Consider the following 7 point defects in crystals that contain tellurium. Their maximum gap near the Fermi level and maximum atomic spin moment were calculated using VASP 6.6.1 at the LAK level, and the results are given in the table. All geometries were taken from earlier relaxations with r2SCAN.

| crystal | crystal structure | defect | max. gap near the Fermi level (eV) | max. spin moment of an atom (μB) |
|---|---|---|---|---|
| Cd2TeSe | Pmn2_1 | 12.5% Bi | 0.4 | 0.44 |
| MnBi2Te4 | – | 12.5% Sn, sheet | 0.5 | 4.37 |
| InBi2SbTe4S2 | – | Bi-on-Te antisite (site 4 of 4), sheet, cell of 20 atoms | 0.5 | 0.28 |
| Li4Nb3Mn3Te2O16 | Cm | Li vacancy (site 2 of 4), cell of 27 atoms | 0.7 | 4.49 |
| SbTeCl | – | Sb vacancy, sheet, cell of 35 atoms | 1.1 | 0.20 |
| Mg4Te3Se | P-4m2 | P-doped, cell of 32 atoms | 2.1 | 0.32 |
| Mg3Te2Se | I-4m2 | 6.67% Mn | 2.9 | 4.42 |

Looking down the maximum gap near the Fermi level column, the values run from 0.4 eV for Cd2TeSe with 12.5% Bi up to 2.9 eV for Mg3Te2Se with 6.67% Mn. Setting the maximum gap near the Fermi level against the maximum atomic spin moment, we find no consistent pattern in these crystals. Taking the 3 crystals that contain selenium on their own, we find a mean maximum gap near the Fermi level of 1.8 eV. For the remainder the mean is 0.7 eV.